# Crystals that contain bromine: calculated band gaps

For 7 crystals that contain bromine, the band gaps were calculated with PW91, using VASP. The results are given in the following table. The calculations used structures that had previously been relaxed with PBEsol. The mean atomic mass required no calculation of the crystal and was obtained from the formula alone.

```json
[
  {"crystal": "Cs2PbI5Br (I4mm)", "mean atomic mass (u)": 131.9, "band gap (eV)": 0.00},
  {"crystal": "Cs2GeI5Br (I4mm)", "mean atomic mass (u)": 117.0, "band gap (eV)": 0.00},
  {"crystal": "Cs2AgBiBr6 (P4/mmm)", "mean atomic mass (u)": 106.2, "band gap (eV)": 0.00},
  {"crystal": "Cs2AgBiBr6 (I4/mmm)", "mean atomic mass (u)": 106.2, "band gap (eV)": 1.17},
  {"crystal": "Cs2Pb2BrCl5 (Cmmm)", "mean atomic mass (u)": 93.7, "band gap (eV)": 1.98},
  {"crystal": "CuBr (zinc blende)", "mean atomic mass (u)": 71.7, "band gap (eV)": 0.56},
  {"crystal": "LiAlBr4 (Cmmm)", "mean atomic mass (u)": 58.9, "band gap (eV)": 2.49}
]
```

On the whole, the band gap decreased as the mean atomic mass increased, so that crystals with a higher mean atomic mass mostly had a smaller band gap. This did not hold for Cs2AgBiBr6 (I4/mmm) and CuBr. The mean atomic mass of Cs2AgBiBr6 (I4/mmm), 106.2 u, exceeded that of CuBr, 71.7 u, but the band gap of Cs2AgBiBr6 (I4/mmm) was larger, at 1.17 eV against 0.56 eV.